# Comparison of crystals that contain sulfur by band gaps

Runs with HSE06 in PySCF give the band gaps of 8 crystals that contain sulfur shown below. The geometries are those relaxed beforehand with r2SCAN. The calculations do not produce the mean atomic mass. The formula determines it.

```json
[
  {"crystal": "ZnCu2GeS4", "structure": "I-42m", "mean atomic mass (u)": 49, "band gap (eV)": 1.322},
  {"crystal": "Ga3TlS4", "structure": "I422", "mean atomic mass (u)": 68, "band gap (eV)": 0.892},
  {"crystal": "Sn3PbS4", "structure": "Pm-3m", "mean atomic mass (u)": 86, "band gap (eV)": 0.000},
  {"crystal": "Cd2Hg2SeS3", "structure": "P3m1", "mean atomic mass (u)": 100, "band gap (eV)": 0.644},
  {"crystal": "GePb3S4", "structure": "P4/mmm", "mean atomic mass (u)": 103, "band gap (eV)": 0.689},
  {"crystal": "SnPb3S4", "structure": "Cmmm", "mean atomic mass (u)": 109, "band gap (eV)": 0.424},
  {"crystal": "PtS", "structure": "P4_2/mmc", "mean atomic mass (u)": 114, "band gap (eV)": 1.484},
  {"crystal": "Pb2SeS", "structure": "R-3m", "mean atomic mass (u)": 131, "band gap (eV)": 0.718}
]
```

Sorted by mean atomic mass, the crystals show no clear pattern in band gap. Of all entries, Sn3PbS4 shows the smallest band gap, 0.000 eV, and PtS the largest band gap, 1.484 eV. Of the crystals listed, 4 contain lead. Their mean band gap is 0.458 eV, that of the others 1.086 eV.